## Table: lattice parameter a, Debye temperature, elastic constant C11 and density of crystals with the cubic perovskite structure that contain fluorine

The following 6 crystals with the cubic perovskite structure that contain fluorine were calculated with PBE in VASP. The table gives their lattice parameter a, Debye temperature, elastic constant C11 and density.

| crystal | a (Å) | elastic Debye temperature (K) | C11 (GPa) | density (g/cm³) |
|---|---|---|---|---|
| RbCdF3 | 4.50 | 280.55 | 102 | 4.636 |
| KCdF3 | 4.47 | 296.31 | 106 | 3.875 |
| CsCaF3 | 4.58 | 322.16 | 92 | 3.965 |
| RbMnF3 | 4.30 | 346.58 | 103 | 4.122 |
| KCoF3 | 4.11 | 370.79 | 102 | 3.719 |
| KMnF3 | 4.25 | 384.43 | 109 | 3.269 |

As a rule, the Debye temperature falls as the density rises, although individual crystals deviate. RbMnF3 is an exception to this: its density is higher than that of KCdF3 (4.122 g/cm³ against 3.875 g/cm³), yet its Debye temperature is higher (346.58 K against 296.31 K). Of the crystals in the table, RbCdF3 has the highest density, at 4.636 g/cm³, and KMnF3 has the lowest density, at 3.269 g/cm³.